# Crystals of space group Cm: density and formation energy

Below are the density and formation energy of 17 crystals of space group Cm. All values were calculated with PET-OMAD-S using UPET.

| crystal | density (g/cm³) | formation energy (eV/atom) |
|---|---|---|
| Ca4IBr7 | 3.6 | -2.1091 |
| HfTi5C3N3 | 6.9 | -1.4791 |
| Li3V3SeS5 | 3.9 | -1.1501 |
| TaMoCN | 12.0 | -0.7517 |
| Hf2SiGe3N8 | 7.8 | -0.6839 |
| ZnCd4SeS4 | 5.0 | -0.6452 |
| AlSbN2 | 4.9 | -0.4593 |
| ScNbSi2Te8 | 6.2 | -0.3736 |
| AlGa2In3As3P3 | 4.8 | -0.2511 |
| Ga4SbAs3 | 5.4 | -0.2485 |
| GaInAs2 | 5.5 | -0.2428 |
| WSiGe | 11.1 | -0.2202 |
| GeSn2Te3Se | 6.3 | -0.1940 |
| NaLaZn2Ag2 | 6.6 | -0.1373 |
| InB2AsN2 | 4.1 | -0.0772 |
| In2PN | 5.7 | 0.0328 |
| Si4GeSnC4 | 4.5 | 0.1623 |

Of all entries, Si4GeSnC4 has the highest formation energy, at 0.1623 eV/atom, and Ca4IBr7 the lowest, at -2.1091 eV/atom. No clear relation between formation energy and density can be seen in this table.